# Crystals that contain manganese: net spin moment per atom and band gap

We used VASP with HSE06 to calculate the net spin moment per atom and band gap of 11 crystals that contain manganese. The table shows what came out. For the crystal structures we relied on a previous relaxation done with r2SCAN. Only the mean atomic mass is not a calculated result here. It follows from the formula alone.

| crystal | structure | mean atomic mass (u) | net moment per atom (μB) | band gap (eV) |
|---|---|---|---|---|
| MnCdTe2 | Cm | 105.64 | 0.0 | 2.11 |
| MnPbSbF | P4/nmm | 100.72 | 0.0 | 0.76 |
| La2MnAlSe6 | Fm-3m | 83.36 | 0.4 | 0.00 |
| Ba2MnMoO6 | Fm-3m | 52.15 | 0.5 | 1.63 |
| Sr3HfMn2O9 | P4/mmm | 46.35 | 0.0 | 0.00 |
| ScMn3S4 | Pm-3m | 42.25 | 1.8 | 0.00 |
| MnSeO4 | Cmcm | 32.98 | 0.8 | 2.77 |
| TiMnO3 | R3c | 30.16 | 1.0 | 2.77 |
| MnH4Br2O2 | C2/m | 27.86 | 0.6 | 4.50 |
| MnB2 | P6/mmm | 25.52 | 1.1 | 0.00 |
| MnH4Cl2O2 | C2/m | 17.99 | 0.6 | 5.05 |

Most of the time, the crystals whose net spin moment per atom is larger are the ones whose mean atomic mass is lower. One case that goes against this is ScMn3S4 compared with MnH4Cl2O2. With a net spin moment per atom of 1.8 μB against 0.6 μB, ScMn3S4 has the larger net spin moment per atom, but its mean atomic mass of 42.25 u is higher than the 17.99 u of MnH4Cl2O2.